### Table of band gaps for crystals of space group P4/mmm

The table lists the band gaps of 8 crystals of space group P4/mmm, calculated with PBE+D3(BJ) in CP2K 2026.2. The geometries come from an earlier relaxation with PBEsol. The mean atomic mass is not a calculated result. It follows from the formula.

| crystal | band gap (eV) | mean atomic mass (u) |
|---|---|---|
| Ba6SbPN2 | 0.0 | 100 |
| Mg6SbPN2 | 1.2 | 33 |
| Rb4HCl3 | 3.3 | 56 |
| Cs2LiAlI6 | 0.0 | 106 |
| Sr6SbPN2 | 0.2 | 71 |
| SrCd2Ag | 0.0 | 105 |
| Ca6SbPN2 | 0.5 | 42 |
| SrCaF4 | 7.1 | 34 |

The values Mg6SbPN2 1.2 eV, Ca6SbPN2 0.5 eV, Sr6SbPN2 0.2 eV, Ba6SbPN2 0.0 eV show the band gap falling at every step down the group. A larger band gap generally goes with a lower mean atomic mass. Rb4HCl3 and Mg6SbPN2 run against this tendency. Rb4HCl3 has the larger band gap, 3.3 eV against 1.2 eV, but its mean atomic mass, 56 u, is higher than the 33 u of Mg6SbPN2. Averaged over the 4 crystals that contain phosphorus, the band gap is 0.5 eV. Averaged over the others, it is 2.6 eV.